For 10 crystals of four elements, bulk modulus and volume per atom were computed. The method was SevenNet-0, and the program was SevenNet. The table shows the results.

| crystal | structure | bulk modulus (GPa) | volume per atom (Å³) |
|---|---|---|---|
| Y4ZnAs4O | P-43m | 60.31 | 22.68 |
| AlGaIn2S6 | Cm | 54.40 | 21.92 |
| TiSiSn2O8 | Cmm2 | 195.89 | 10.90 |
| Ba2NbSnO6 | Fm-3m | 70.29 | 14.98 |
| VNiMo2Si2 | Pmma | 201.92 | 13.55 |
| Mn2Al2SiGe | P4mm | 118.12 | 14.42 |
| Na3Li2ReO6 | C2 | 61.17 | 11.21 |
| SiGeSnPb | P-4m2 | 50.63 | 30.65 |
| TiSiP2O | Cc | 32.23 | 18.62 |
| La3TiAl2O9 | P-3m1 | 175.14 | 11.51 |

The bulk modulus is highest for VNiMo2Si2 (201.92 GPa) and lowest for TiSiP2O (32.23 GPa). A higher bulk modulus mostly goes with a smaller volume per atom. Y4ZnAs4O does not follow this. Its bulk modulus is higher than that of TiSiP2O, 60.31 GPa against 32.23 GPa. Yet its volume per atom is larger: 22.68 Å³ against 18.62 Å³. VNiMo2Si2 and Na3Li2ReO6 likewise do not follow the tendency. For VNiMo2Si2, the bulk modulus is 201.92 GPa. For Na3Li2ReO6, it is 61.17 GPa. The volume per atom is 13.55 Å³ for VNiMo2Si2 and 11.21 Å³ for Na3Li2ReO6. So VNiMo2Si2 has the higher bulk modulus, but its volume per atom is larger. Y4ZnAs4O and Na3Li2ReO6 have nearly the same bulk modulus, 60.31 GPa and 61.17 GPa. Their volume per atom differs clearly: 22.68 Å³ against 11.21 Å³. The calculations say nothing about whether each crystal can be made. Some of them exist only on paper.